# Computed lattice parameter a, band gap and density of crystals with the rock-salt structure that contain fluorine

We run VASP 6.6.1 with SCAN on 6 crystals with the rock-salt structure that contain fluorine and report their calculated lattice parameter a, band gap and density in the table. Unlike the other columns, the mean atomic mass depends only on the formula.

| crystal | a (Å) | band gap (eV) | mean atomic mass (u) | density (g/cm³) |
|---|---|---|---|---|
| AgF | 4.8987 | 0.0 | 63.4 | 7.168 |
| CsF | 5.9896 | 6.1 | 76.0 | 4.696 |
| RbF | 5.6114 | 6.3 | 52.2 | 3.927 |
| NaF | 4.5477 | 7.4 | 21.0 | 2.965 |
| LiF | 3.9733 | 10.4 | 13.0 | 2.747 |
| KF | 5.2956 | 6.9 | 29.0 | 2.599 |

Where the density is higher, the band gap is usually smaller. NaF and KF run against this tendency: NaF has the higher density of the two (2.965 g/cm³ against 2.599 g/cm³), yet its band gap, 7.4 eV, is larger than that of KF, 6.9 eV. AgF shows the highest density in the table (7.168 g/cm³), while KF shows the lowest (2.599 g/cm³). The series LiF 2.747 g/cm³, NaF 2.965 g/cm³, KF 2.599 g/cm³, RbF 3.927 g/cm³, CsF 4.696 g/cm³ shows no steady trend in the density down the group.